Below, the table shows the formation energy, minimum direct gap, lattice parameter a and density of 6 crystals of space group Fd-3m that contain oxygen, as we calculate them with r2SCAN+D3(BJ)-ATM in the unnamed plane-wave code.

\begin{tabular}{lrrrr}
\hline
crystal & formation energy (eV/atom) & minimum direct gap (eV) & a (Å) & density (g/cm³) \\
\hline
Lu2Hf2O7 & -3.802 & 3.2 & 10.345 & 9.83 \\
Lu2Zr2O7 & -3.750 & 2.9 & 10.376 & 7.66 \\
Lu2Ti2O7 & -3.643 & 3.1 & 9.979 & 7.45 \\
Sn2Bi2O7 & -1.654 & 3.5 & 10.604 & 8.55 \\
Sn2Sb2O7 & -1.491 & 2.7 & 10.500 & 6.80 \\
Sn2As2O7 & -1.185 & 2.7 & 10.224 & 6.21 \\
\hline
\end{tabular}

Most crystals follow one pattern here: the higher the density, the lower the formation energy. Sn2Bi2O7 does not follow this trend. Its density is higher than that of Lu2Zr2O7 (8.55 g/cm³ against 7.66 g/cm³), but its formation energy is higher (-1.654 eV/atom against -3.750 eV/atom). Sn2As2O7 has the highest formation energy in the table (-1.185 eV/atom), and Lu2Hf2O7 has the lowest formation energy (-3.802 eV/atom).